**Crystals that contain iridium: maximum zone-centre phonon frequency without LO shift, volume per atom and density**

We take 14 crystals that contain iridium and compare their maximum zone-centre phonon frequency without LO shift, volume per atom and density, calculated with MACE-MPA-0 using MACE 0.3.16.

| crystal | max. phonon at Γ, no LO shift (cm⁻¹) | volume per atom (Å³) | density (g/cm³) |
|---|---|---|---|
| AlCu2Ir (P4/mmm) | 255 | 13.00 | 11.1 |
| ScPdIr (Imma) | 247 | 17.24 | 11.0 |
| Ti3Ir3Si2Ge (P-6) | 420 | 14.78 | 10.6 |
| Mn3Al3IrSn (P-6m2) | 290 | 14.50 | 8.0 |
| RhIr3O8 (P2/m) | 647 | 11.07 | 10.1 |
| Sr2TiIrO6 (I4/m) | 695 | 12.52 | 6.8 |
| PtIrO4 (P-42_1m) | 631 | 11.18 | 11.2 |
| NiIrSi2 (Pmc2_1) | 403 | 13.30 | 9.6 |
| MgIr2O4 (spinel) | 508 | 11.74 | 9.6 |
| PtIrO4 (Cmmm) | 630 | 11.21 | 11.1 |
| FeIrP (Amm2) | 409 | 12.80 | 12.1 |
| Al2Ir (I4/mmm) | 437 | 14.32 | 9.5 |
| TiNbIr2O8 (Imm2) | 709 | 11.36 | 8.0 |
| InCuIr4O8 (F-43m) | 404 | 12.38 | 10.3 |

A larger volume per atom usually comes with a lower maximum zone-centre phonon frequency without LO shift here, with some exceptions. Take Ti3Ir3Si2Ge and AlCu2Ir: the volume per atom is larger for Ti3Ir3Si2Ge (14.78 Å³ against 13.00 Å³), but the maximum zone-centre phonon frequency without LO shift is higher (420 cm⁻¹ against 255 cm⁻¹).

These results do not settle whether every crystal here can be made. Some of them are only known on paper.